Crystals that contain rhenium: calculated volume per atom, formation energy and density

Using UPET with PET-OMat-S, we obtained the volume per atom, formation energy and density of 8 crystals that contain rhenium, listed below. The mean atomic mass comes from the formula alone and needs no calculation.

```
crystal,structure,mean atomic mass (u),volume per atom (Å³),formation energy (eV/atom),density (g/cm³)
Re2Si,I4/mmm,134,13.786,-0.218,16.08
V3Re,P4/mmm,85,13.697,-0.260,10.28
Re3P,I-42m,147,14.215,-0.012,17.22
ErNi4Re,F-43m,98,13.483,-0.048,12.07
ReGe,P2_13,129,15.122,0.123,14.21
Re2N,P6_3/mmc,129,11.664,-0.028,18.34
Ca3ReH7,P6_3/mmc,28,13.075,-0.468,3.62
ReP2,P6_3/mmc,83,15.914,0.225,8.63
```

In this set, the volume per atom spans 11.664 Å³ (Re2N) to 15.914 Å³ (ReP2). Crystals with a larger volume per atom tend to have a higher formation energy as well. An exception appears for V3Re and Re2N, where V3Re has the larger volume per atom (13.697 Å³ against 11.664 Å³) but a lower formation energy (-0.260 eV/atom against -0.028 eV/atom).